**Calculated product of resistivity and mean free path and maximum atomic spin moment of crystals that contain silicon**

This entry gives the calculated product of resistivity and mean free path and maximum atomic spin moment for 9 crystals that contain silicon, obtained with PBE in VASP 6.6.1. Unlike the other columns, the mean atomic mass follows directly from the formula, not from the calculations.

| crystal | resistivity × mean free path (×10⁻¹⁶ Ω m²) | max. spin moment of an atom (μB) | mean atomic mass (u) |
|---|---|---|---|
| FeCo2Si (Heusler) | 8.447 | 2.766 | 50.4 |
| FeCoSiGe (P4mm) | 13.497 | 0.503 | 53.9 |
| CoSi (CsCl type) | 8.498 | 0.603 | 43.5 |
| CoRuSiGe (P4mm) | 14.454 | 0.745 | 65.2 |
| Mn2FeSi (Heusler) | 12.075 | 2.107 | 48.5 |
| Zn2FeSi (Heusler) | 9.668 | 2.015 | 53.7 |
| Fe3Si (Fm-3m) | 10.756 | 2.511 | 48.9 |
| LaMn2Si2 (I4/mmm) | 17.442 | 1.943 | 61.0 |
| HfCoSi (half-Heusler) | 12.135 | 0.455 | 88.5 |

Crystals with a larger product of resistivity and mean free path tend to have a higher mean atomic mass as well, though not in every case. Against the trend, the mean atomic mass of Mn2FeSi is lower than that of FeCo2Si, 48.5 u against 50.4 u, although its product of resistivity and mean free path is larger, 12.075 ×10⁻¹⁶ Ω m² against 8.447 ×10⁻¹⁶ Ω m². LaMn2Si2 and HfCoSi also break the tendency. The product of resistivity and mean free path of LaMn2Si2 is larger (17.442 ×10⁻¹⁶ Ω m² against 12.135 ×10⁻¹⁶ Ω m²), but its mean atomic mass is lower, at 61.0 u against 88.5 u. Compare Mn2FeSi and HfCoSi. Their products of resistivity and mean free path almost agree, 12.075 ×10⁻¹⁶ Ω m² against 12.135 ×10⁻¹⁶ Ω m², but their mean atomic masses differ clearly, 48.5 u against 88.5 u.